## Minimum direct gaps of crystals that contain hafnium

The following table contains calculated values of the minimum direct gaps for 10 crystals that contain hafnium. The calculations were carried out in GPAW with HSE06@PBE. Relaxation of the crystal structures had been carried out with PBE+D3(BJ) in advance. The mean atomic mass is determined by the formula alone and does not come from the calculations.

| crystal | mean atomic mass (u) | minimum direct gap (eV) |
|---|---|---|
| ZrHfO4 (P-3m1) | 56 | 6.3 |
| ZrHfSeS5 (Pm) | 64 | 1.6 |
| HfCl4 (P2/c) | 64 | 5.4 |
| ZrHfS4 (C2/m) | 66 | 1.7 |
| ZrHf2S6 (R-3) | 71 | 2.4 |
| Hf2SnS6 (C2/m) | 74 | 2.3 |
| Hf5SeS9 (P3m1) | 84 | 2.3 |
| Hf2Se3S3 (Pm) | 86 | 0.9 |
| Hf2SeS3 (Cm) | 89 | 0.9 |
| HfSeS (P2_1/m) | 97 | 1.6 |

A mean minimum direct gap of 1.5 eV is found for the 5 crystals that contain selenium, compared with 3.6 eV for the rest. Crystals with a higher mean atomic mass mostly have a smaller minimum direct gap. Hf2SnS6 and ZrHfSeS5 run against this tendency. Although Hf2SnS6 has the higher mean atomic mass (74 u, compared with 64 u for ZrHfSeS5), its minimum direct gap of 2.3 eV is larger than the 1.6 eV of ZrHfSeS5.